# Crystals of space group Cm that contain oxygen: formation energy and bulk modulus

Calculated formation energy and bulk modulus of 11 crystals of space group Cm that contain oxygen (MACE-MPA-0, MACE).

\begin{tabular}{lrr}
\hline
crystal & formation energy (eV/atom) & bulk modulus (GPa) \\
\hline
Ti4SN4O & -1.580 & 53.0 \\
MgZnSn2O6 & -1.915 & 42.5 \\
Mg3Zn2HgO6 & -1.944 & 104.8 \\
Mg3HgO4 & -2.119 & 94.0 \\
ScIn3O6 & -2.146 & 131.7 \\
Zn3Al2SnO8 & -2.159 & 164.2 \\
MgZn5Al3GaO12 & -2.197 & 159.2 \\
Li3AlGaInO6 & -2.232 & 114.5 \\
Mg3Al2SnO8 & -2.723 & 160.9 \\
LaLuTaAsO8 & -2.859 & 156.8 \\
LuY3O6 & -3.672 & 148.3 \\
\hline
\end{tabular}

- In most cases a crystal with a higher formation energy has a lower bulk modulus.
- The trend does not hold for Zn3Al2SnO8 and LuY3O6. Zn3Al2SnO8 has the higher formation energy, −2.159 eV/atom against −3.672 eV/atom, but its bulk modulus is higher, 164.2 GPa against 148.3 GPa.
- At 164.2 GPa, the bulk modulus of Zn3Al2SnO8 is the highest bulk modulus in the table. At 42.5 GPa, that of MgZnSn2O6 is the lowest bulk modulus.
- Averaged over the 4 crystals that contain aluminium, the bulk modulus is 149.7 GPa. Over the others it is 104.4 GPa.
- With formation energy values of −2.119 eV/atom and −2.159 eV/atom, Mg3HgO4 and Zn3Al2SnO8 are close, yet their bulk modulus differs clearly: 94.0 GPa against 164.2 GPa.